This section collects the elastic constant C33, bulk modulus and Young's modulus of 9 crystals that contain molybdenum. Every value was obtained from PBE calculations carried out in CP2K.

| crystal | C33 (GPa) | bulk modulus (GPa) | Young's modulus (GPa) |
|---|---|---|---|
| MoP (WC type) | 490.91 | 220 | 343.53 |
| TiMoSeS (P3m1) | 304.47 | 150 | 223.42 |
| W2MoN3 (P-6m2) | 642.77 | 351 | 384.14 |
| NbMo2 (I4/mmm) | 396.45 | 230 | 256.51 |
| MoN (NiAs type) | 569.48 | 337 | 320.46 |
| MoSi2 (P6_222) | 417.37 | 207 | 364.34 |
| HfMoN2 (P-6m2) | 618.84 | 287 | 447.64 |
| MoPb2 (P6_222) | 180.29 | 86 | 95.66 |
| NbMoN2 (P-6m2) | 714.75 | 332 | 474.11 |

In these crystals, a higher Young's modulus generally goes along with a higher elastic constant C33. The trend does not hold for every pair. For MoSi2 the Young's modulus is 364.34 GPa, higher than the 320.46 GPa of MoN, but the elastic constant C33 of MoSi2 is 417.37 GPa, which is lower than the 569.48 GPa found for MoN.